Calculated formation energy, mean nearest-neighbour distance and Poisson's ratio of crystals of space group Fmmm that contain manganese

Calculations with PET-OMat-S in UPET yield the formation energy, mean nearest-neighbour distance and Poisson's ratio of 10 crystals of space group Fmmm that contain manganese, which the table collects.

```json
[
  {"crystal": "MnCo2", "formation energy (eV/atom)": 0.09, "mean nearest-neighbour distance (Å)": 2.436, "Poisson's ratio": 0.3113},
  {"crystal": "MnFe2", "formation energy (eV/atom)": 0.05, "mean nearest-neighbour distance (Å)": 2.438, "Poisson's ratio": 0.2977},
  {"crystal": "Mn2Fe3Co7", "formation energy (eV/atom)": 0.05, "mean nearest-neighbour distance (Å)": 2.442, "Poisson's ratio": -0.0481},
  {"crystal": "Mn5Fe4Co6Ni", "formation energy (eV/atom)": 0.03, "mean nearest-neighbour distance (Å)": 2.471, "Poisson's ratio": 0.1974},
  {"crystal": "MnFe3Co2Ni2", "formation energy (eV/atom)": -0.01, "mean nearest-neighbour distance (Å)": 2.473, "Poisson's ratio": 0.3404},
  {"crystal": "MnFe4Co6Ni5", "formation energy (eV/atom)": -0.01, "mean nearest-neighbour distance (Å)": 2.475, "Poisson's ratio": 0.2857},
  {"crystal": "Mn7FeNi8", "formation energy (eV/atom)": -0.05, "mean nearest-neighbour distance (Å)": 2.501, "Poisson's ratio": 0.3770},
  {"crystal": "Mn2Fe3Pd7", "formation energy (eV/atom)": -0.11, "mean nearest-neighbour distance (Å)": 2.685, "Poisson's ratio": 0.3268},
  {"crystal": "Mn2Al3InCo2", "formation energy (eV/atom)": -0.17, "mean nearest-neighbour distance (Å)": 2.574, "Poisson's ratio": 0.2907},
  {"crystal": "Ti3TaMn4", "formation energy (eV/atom)": -0.30, "mean nearest-neighbour distance (Å)": 2.594, "Poisson's ratio": 0.3383}
]
```

The formation energy ranges from −0.30 eV/atom for Ti3TaMn4 to 0.09 eV/atom for MnCo2. A higher formation energy is, for the most part, accompanied by a smaller mean nearest-neighbour distance.

The tendency does not hold for Mn2Fe3Pd7 and Mn2Al3InCo2. Although Mn2Fe3Pd7 has a higher formation energy (−0.11 eV/atom, compared with −0.17 eV/atom), its mean nearest-neighbour distance is larger: 2.685 Å against 2.574 Å. The 7 crystals that contain iron have a mean formation energy of −0.01 eV/atom, the others one of −0.13 eV/atom.